We calculated the volume per atom and band gap for 9 crystals that contain potassium, using r2SCAN in GPAW 26.7.0, and collected the results in the table that follows.

```
crystal    structure  volume per atom (Å³)  band gap (eV)
KMgScH6        P-6m2                  10.2           1.48
KLaZr2O6       I-42m                  13.8           4.23
K2IrF6         P-3m1                  14.5           0.00
K2CuF4        P2_1/c                  16.1           2.16
Cs2KAgF6       Fm-3m                  19.5           0.00
KS         NiAs type                  28.1           0.00
K5NaSe3        P-62m                  36.2           1.64
K2PtSi2        P-3m1                  37.0           0.00
RbK2BiCl6      Fm-3m                  37.9           4.40
```

If you run down the column, RbK2BiCl6 has the largest volume per atom at 37.9 Å³, and KMgScH6 has the smallest at 10.2 Å³. Knowing the volume per atom of a crystal here doesn't tell you much about its band gap, since the two aren't related in any obvious way. If you split the table, the 3 crystals that contain fluorine come to a mean volume per atom of 16.7 Å³, and the rest to 27.2 Å³.